We ran PBEsol in Quantum ESPRESSO on 14 crystals of space group I4mm. What came out is the density of states near the Fermi level, density and formation energy you see in the table. The mean atomic mass is here for reference. It's fixed by the formula, not computed.

```json
[
  {"crystal": "CoIrRu", "DOS within 0.2 eV of the Fermi level (states/eV per atom)": 1.199, "density (g/cm³)": 15.45, "formation energy (eV/atom)": 0.083, "mean atomic mass (u)": 117.4},
  {"crystal": "NiCuRu", "DOS within 0.2 eV of the Fermi level (states/eV per atom)": 1.225, "density (g/cm³)": 10.48, "formation energy (eV/atom)": 0.181, "mean atomic mass (u)": 74.4},
  {"crystal": "Cu2AgAuSn2", "DOS within 0.2 eV of the Fermi level (states/eV per atom)": 0.314, "density (g/cm³)": 10.44, "formation energy (eV/atom)": -0.051, "mean atomic mass (u)": 111.6},
  {"crystal": "CuAgSn", "DOS within 0.2 eV of the Fermi level (states/eV per atom)": 0.281, "density (g/cm³)": 9.35, "formation energy (eV/atom)": 0.069, "mean atomic mass (u)": 96.7},
  {"crystal": "In2AuSn2", "DOS within 0.2 eV of the Fermi level (states/eV per atom)": 0.453, "density (g/cm³)": 9.23, "formation energy (eV/atom)": -0.050, "mean atomic mass (u)": 132.8},
  {"crystal": "W2MoSi5Ge", "DOS within 0.2 eV of the Fermi level (states/eV per atom)": 0.100, "density (g/cm³)": 9.20, "formation energy (eV/atom)": -0.426, "mean atomic mass (u)": 75.2},
  {"crystal": "ZrHfAlN3", "DOS within 0.2 eV of the Fermi level (states/eV per atom)": 0.190, "density (g/cm³)": 8.74, "formation energy (eV/atom)": -1.620, "mean atomic mass (u)": 56.5},
  {"crystal": "SnPbSeO2", "DOS within 0.2 eV of the Fermi level (states/eV per atom)": 0.412, "density (g/cm³)": 8.29, "formation energy (eV/atom)": -0.906, "mean atomic mass (u)": 87.4},
  {"crystal": "BaHfCuO4", "DOS within 0.2 eV of the Fermi level (states/eV per atom)": 0.095, "density (g/cm³)": 8.01, "formation energy (eV/atom)": -2.371, "mean atomic mass (u)": 63.3},
  {"crystal": "SrCuPbO4", "DOS within 0.2 eV of the Fermi level (states/eV per atom)": 0.319, "density (g/cm³)": 7.91, "formation energy (eV/atom)": -1.373, "mean atomic mass (u)": 60.3},
  {"crystal": "MnAlMo", "DOS within 0.2 eV of the Fermi level (states/eV per atom)": 0.458, "density (g/cm³)": 7.48, "formation energy (eV/atom)": -0.226, "mean atomic mass (u)": 59.3},
  {"crystal": "CaIrSi3", "DOS within 0.2 eV of the Fermi level (states/eV per atom)": 0.373, "density (g/cm³)": 6.15, "formation energy (eV/atom)": -0.681, "mean atomic mass (u)": 63.3},
  {"crystal": "Al3CuRu", "DOS within 0.2 eV of the Fermi level (states/eV per atom)": 0.285, "density (g/cm³)": 6.05, "formation energy (eV/atom)": -0.422, "mean atomic mass (u)": 49.1},
  {"crystal": "VMoSe5", "DOS within 0.2 eV of the Fermi level (states/eV per atom)": 0.671, "density (g/cm³)": 3.70, "formation energy (eV/atom)": 0.003, "mean atomic mass (u)": 77.4}
]
```

The formation energy runs from −2.371 eV/atom for BaHfCuO4 up to 0.181 eV/atom for NiCuRu. Put the density of states near the Fermi level next to the formation energy. Mostly, when one goes up, so does the other. But look at SnPbSeO2 and CuAgSn. SnPbSeO2 has the higher density of states near the Fermi level, 0.412 states/eV per atom against 0.281 states/eV per atom. Yet its formation energy is lower: −0.906 eV/atom against 0.069 eV/atom.

Keep this in mind: some of these crystals exist only on paper. Calculations of this kind do not show which ones can be made.